Table of density of states near the Fermi level and work function for films that contain titanium

Calculations with rVV10 in VASP provide the density of states near the Fermi level and work function of 7 films that contain titanium, which are given in the table below. Before the present calculations, all structures were relaxed with PBE.

```
crystal,crystal structure,film,DOS within 0.2 eV of the Fermi level (states/eV per atom),work function (eV)
ZrTiN2(110),P4/mmm,4.5 Å,0.61,3.08
TiSi(100),Pnma,9.8 Å,0.61,3.25
TiMoSi4(110),F222,8.2 Å,0.54,4.43
ZrTiSi2(010),P2_1/m,5.6 Å,0.54,4.09
TiN(110),rock salt,10.5 Å,0.49,3.50
TiSi2(001),Cmcm,9.0 Å,0.37,4.64
Ti3SeO5(100),–,"14 Å, Se at the surface",0.34,5.64
```

The work function and the density of states near the Fermi level tend to move in opposite directions: where the work function is larger, the density of states near the Fermi level is usually lower. An exception is TiMoSi4(110). Its work function of 4.43 eV exceeds the 3.50 eV of TiN(110), but its density of states near the Fermi level, 0.54 states/eV per atom, is higher than that of TiN(110), 0.49 states/eV per atom. Of the crystals listed, Ti3SeO5(100) has the largest work function, 5.64 eV, and ZrTiN2(110) the smallest, 3.08 eV.